Numerical experiment: volume per atom and transverse speed of sound of crystals that contain antimony

PBE calculations in the unnamed plane-wave code supplied the volume per atom and transverse speed of sound of the 9 crystals that contain antimony in the following table.

| crystal | structure | volume per atom (Å³) | transverse speed of sound (km/s) |
|---|---|---|---|
| BaMnBiSb | I4/mmm | 31.685 | 1.84 |
| Y2BiSb | P4/mmm | 30.772 | 2.22 |
| Na3SbSe2S2 | Fmm2 | 25.870 | 1.56 |
| AlGa5Sb2As4 | P1 | 25.649 | 2.67 |
| Ga4SbAsP2 | R3m | 23.756 | 2.81 |
| OsSbP | Pmn2_1 | 18.340 | 3.25 |
| KSbO3 | R-3 | 16.117 | 2.70 |
| K2TaSbO6 | P4/mmm | 13.001 | 4.38 |
| Li2TaSbO6 | R-3 | 10.799 | 4.02 |

The highest transverse speed of sound belongs to K2TaSbO6 (4.38 km/s) and the lowest to Na3SbSe2S2 (1.56 km/s). Sorting the table by volume per atom shows the transverse speed of sound decreasing for the most part. A departure from this is found for BaMnBiSb and Na3SbSe2S2. Although the volume per atom of BaMnBiSb is larger (31.685 Å³ versus 25.870 Å³), its transverse speed of sound is higher (1.84 km/s versus 1.56 km/s).

It is usual for PBE to give slightly larger volumes than measurement, and correspondingly slightly lower densities.